Calculated values of volume per atom and density for a set of crystals of space group Pm-3n

For this table we calculated the volume per atom and density of 13 crystals of space group Pm-3n, using LDA as implemented in the unnamed code. Keep in mind that the mean atomic mass comes from the chemical formula, not from the calculations.

| crystal | mean atomic mass (u) | volume per atom (Å³) | density (g/cm³) |
|---|---|---|---|
| MgO | 20.2 | 14.04 | 2.4 |
| Na | 23.0 | 33.62 | 1.1 |
| K | 39.1 | 65.14 | 1.0 |
| V3Si | 45.2 | 12.24 | 6.1 |
| Mn | 54.9 | 10.13 | 9.0 |
| Fe | 55.8 | 9.81 | 9.5 |
| Zn | 65.4 | 13.67 | 7.9 |
| Se | 79.0 | 19.28 | 6.8 |
| In | 114.8 | 25.29 | 7.5 |
| Sn | 118.7 | 26.43 | 7.5 |
| Ta3Sb | 166.2 | 17.58 | 15.7 |
| Ta | 180.9 | 17.67 | 17.0 |
| Pb | 207.2 | 29.89 | 11.5 |

Looking at density and mean atomic mass side by side, most crystals with a higher density also show a higher mean atomic mass. The trend does not hold for Fe and Sn. Fe has a higher density than Sn (9.5 g/cm³ and 7.5 g/cm³). Its mean atomic mass of 55.8 u is still lower than the 118.7 u of Sn. Although its atoms are heavier, Sn is the less dense of the two because they take up more room, 26.43 Å³ per atom against 9.81 Å³ for Fe. At the upper end of the density range is Ta, with 17.0 g/cm³. At the lower end is K, with 1.0 g/cm³.